CP2K 2026.2 calculations at the PBEsol level gave the lattice parameter c and mean nearest-neighbour distance of the 10 crystals of space group Pmn2_1 that contain germanium listed here.

```
crystal    c (Å)  mean nearest-neighbour distance (Å)
BaZrGe2   5.5866                               2.8130
TiTaSiGe  4.6678                               2.5703
PtIrGe2   6.2174                               2.4846
Pd2SiGe   6.1641                               2.4759
Ru2SiGe   6.3934                               2.4639
NiPdGe2   6.0270                               2.4159
NiPtSiGe  5.9002                               2.3802
NiRuSiGe  6.2934                               2.3646
CoNiGe2   5.9173                               2.3264
SiGeO4    4.3137                               1.8227
```

The largest lattice parameter c belongs to Ru2SiGe, the smallest to SiGeO4. Knowing the mean nearest-neighbour distance of a crystal in this table says little about its lattice parameter c.